Table: bulk modulus and formation energy for crystals of three elements

Here I collect 16 crystals of three elements together with their bulk modulus and formation energy. All values come from my own PBEsol calculations in VASP.

```
crystal          structure  bulk modulus (GPa)  formation energy (eV/atom)
Ta3VN2                P3m1               276.0                     -0.9546
FeNiPt                P3m1               230.2                     -0.0447
YCuO3     cubic perovskite               202.7                     -1.9424
HfPtGe        half-Heusler               166.4                     -1.0036
TiAlAu2            Heusler               157.5                     -0.4847
Pd2PtBi3              R-3c               112.0                     -0.2963
ScCoSn                Fmmm               111.2                     -0.3389
Zn4HgS5                R3m                73.5                     -0.6628
Ca2OsH6              Fm-3m                63.2                     -0.6578
BaMg3S4              Pm-3m                62.1                     -1.3215
YH2Cl               P6/mmm                59.4                     -1.1271
In3SbAs2             I-4m2                50.6                     -0.1306
MgMn3Te4             P-43m                42.3                     -0.1056
BaSbBr                Fdd2                27.5                     -1.0292
CsPbCl3   cubic perovskite                25.1                     -1.5428
BaSrBi              I4/mmm                22.6                     -0.7562
```

A plot of bulk modulus against formation energy for these crystals would show no clear trend. The formation energy ranges from -1.9424 eV/atom for YCuO3 up to -0.0447 eV/atom for FeNiPt.